## Calculated maximum shift of a host atom and gap between filled and empty levels of tellurium vacancies

Using GPAW with PBEsol, we computed maximum shift of a host atom and gap between filled and empty levels for 10 tellurium vacancies. The values follow.

```
crystal       crystal structure                                                       defect  max. shift of a host atom (Å)  gap between filled and empty levels (eV)
InSb3Te6                      –            Te vacancy (site 1 of 6), sheet, cell of 19 atoms                           0.26                                       0.0
TeO2                   P4_12_12                                 Te vacancy, cell of 23 atoms                           1.02                                       1.2
ScBiSb2Te6                    –            Te vacancy (site 4 of 6), sheet, cell of 19 atoms                           0.30                                       0.2
GeTe                          –                          Te vacancy, sheet, cell of 35 atoms                           0.85                                       0.2
LiInTe2                    P3m1         Te vacancy (next to 1 In and 3 Li), cell of 35 atoms                           0.67                                       0.2
MgZn2TeSe2               Cmc2_1                                 Te vacancy, cell of 23 atoms                           1.17                                       1.2
GeSb2Te3Se                    –  Te vacancy (next to 3 Ge and 3 Sb), sheet, cell of 27 atoms                           0.34                                       0.3
ZnCdTeSe                   P3m1                                 Te vacancy, cell of 35 atoms                           1.15                                       1.0
BaSrGa4Te8                   C2                   Te vacancy (site 2 of 4), cell of 27 atoms                           0.40                                       0.4
Ge2Sb4Te5Se3                  –            Te vacancy (site 1 of 5), sheet, cell of 27 atoms                           0.27                                       0.3
```

A larger gap between filled and empty levels mostly goes with a larger maximum shift of a host atom. This does not hold for the Te vacancy in GeSb2Te3Se and the Te vacancy in GeTe. Although the Te vacancy in GeSb2Te3Se has the larger gap between filled and empty levels (0.3 eV against 0.2 eV), its maximum shift of a host atom of 0.34 Å is smaller than the 0.85 Å of the Te vacancy in GeTe. Averaged over the 4 crystals that contain antimony, the gap between filled and empty levels is 0.2 eV. For the rest it is 0.7 eV.